For this table we took 9 crystals of space group Cmcm that contain oxygen and ran HSE06 calculations in the unnamed code to get their mean nearest-neighbour distance, band gap and formation energy. The mean atomic mass column came from the formulas, not from the calculations.

\begin{tabular}{lrrrr}
\hline
crystal & mean nearest-neighbour distance (Å) & band gap (eV) & formation energy (eV/atom) & mean atomic mass (u) \\
\hline
NiMoO4 & 1.797 & 4.27 & -1.82 & 36.4 \\
BaNiO2 & 2.075 & 2.78 & -2.03 & 57.0 \\
MgGeO3 & 1.924 & 4.80 & -2.06 & 29.0 \\
YBiSeO2 & 2.458 & 2.27 & -2.08 & 81.8 \\
BaZnO2 & 2.175 & 3.88 & -2.09 & 58.7 \\
SrZnO2 & 2.122 & 3.77 & -2.15 & 46.2 \\
MgVO3 & 1.817 & 4.06 & -2.79 & 24.6 \\
MgTi2O5 & 1.879 & 4.54 & -3.16 & 25.0 \\
MgZr2O5 & 2.021 & 6.10 & -3.37 & 35.8 \\
\hline
\end{tabular}

When we lined up mean atomic mass against mean nearest-neighbour distance, the crystals with a higher mean atomic mass mostly had a larger mean nearest-neighbour distance too, though not in every case. One exception was NiMoO4 against MgGeO3. NiMoO4 had the higher mean atomic mass (36.4 u against 29.0 u), yet its mean nearest-neighbour distance was smaller, 1.797 Å against 1.924 Å. For mean nearest-neighbour distance, the range ran from 1.797 Å for NiMoO4 up to 2.458 Å for YBiSeO2.